Density and lattice parameter a of crystals of the CsCl type

For 12 crystals of the CsCl type, the density and lattice parameter a were calculated with PET-MAD-S 1.6 in UPET and are given in the table.

| crystal | density (g/cm³) | a (Å) |
|---|---|---|
| SrMg | 2.5 | 4.22 |
| KBr | 3.1 | 3.98 |
| RbBr | 3.9 | 4.14 |
| SrLa | 4.5 | 4.38 |
| ScCu | 5.3 | 3.24 |
| GaSb | 6.9 | 3.59 |
| TiRh | 8.5 | 3.09 |
| ZrRh | 9.0 | 3.30 |
| TlF | 9.8 | 3.36 |
| RhGe | 10.3 | 3.04 |
| WSi | 12.6 | 3.04 |
| CuPt | 15.9 | 3.00 |

A larger lattice parameter a mostly goes with a lower density in this table. Compared with KBr, SrLa goes against the tendency. Its lattice parameter a is larger (4.38 Å against 3.98 Å), but its density is higher (4.5 g/cm³ against 3.1 g/cm³). RhGe and CuPt have nearly the same lattice parameter a (3.04 Å and 3.00 Å) but clearly different densities (10.3 g/cm³ and 15.9 g/cm³). Of all entries, CuPt has the highest density (15.9 g/cm³) and SrMg the lowest density (2.5 g/cm³).